Maximum atomic spin moment and gap between filled and empty levels of point defects in crystals that contain oxygen

Calculations with PBE+U, performed in VASP, provide the maximum atomic spin moment and gap between filled and empty levels of the 10 point defects in crystals that contain oxygen tabulated below. All calculations used structures that had previously been relaxed with PBE.

```
crystal	crystal structure	defect	max. spin moment of an atom (μB)	gap between filled and empty levels (eV)
V2Mn2O7	C2/m	In-doped, cell of 33 atoms	4.573	0.0
BiFeO3	R3c	Fe-on-Bi antisite, cell of 30 atoms	4.231	1.5
K3NaCr2O8	P-3m1	Cr vacancy, cell of 27 atoms	1.354	1.7
Ba2TiSnO6	Fm-3m	Ti-on-Ba antisite, cell of 30 atoms	1.070	0.1
PbTiO3	P4mm	Cl-doped, cell of 30 atoms	0.709	0.1
NaCuO2	C2/m	16.7% F	0.533	0.0
BaSrTi2O6	Amm2	16.7% N	0.481	0.0
Mg3ZnO4	R-3m	N-doped, cell of 72 atoms	0.470	0.4
LaInCu2O4	C2/m	25% N, +2% biaxial strain in the (001) plane	0.377	0.3
Zn2Al3GaO8	R-3m	Zn-on-Al antisite, cell of 28 atoms	0.132	0.0
```

The maximum atomic spin moment and the gap between filled and empty levels do not appear to be related in any systematic way for these crystals.